The table lists the effective hole mass, minimum direct gap and density of 8 crystals of three elements, calculated with r2SCAN in VASP.

\begin{tabular}{lrrrr}
\hline
crystal & structure & hole mass (mₑ) & minimum direct gap (eV) & density (g/cm³) \\
\hline
HfSnS4 & Pc & 0.616 & 1.01 & 5.640 \\
BaPbO2 & P4/mmm & 0.212 & 0.94 & 7.990 \\
V2MoO8 & Cmm2 & 1.944 & 1.60 & 3.783 \\
CaMg2N2 & P-3m1 & 0.583 & 2.76 & 2.964 \\
TaTlO3 & Fd-3m & 0.768 & 1.46 & 9.464 \\
Zr2Al2O7 & C2/m & 1.654 & 4.11 & 4.197 \\
Hf2SnO6 & P-3m1 & 0.965 & 3.71 & 9.826 \\
Zn3CdO4 & Amm2 & 0.412 & 0.73 & 5.721 \\
\hline
\end{tabular}

As a rule, the effective hole mass is larger where the minimum direct gap is larger. CaMg2N2 is an exception: its minimum direct gap is larger than that of TaTlO3 (2.76 eV against 1.46 eV), yet its effective hole mass is smaller (0.583 mₑ against 0.768 mₑ).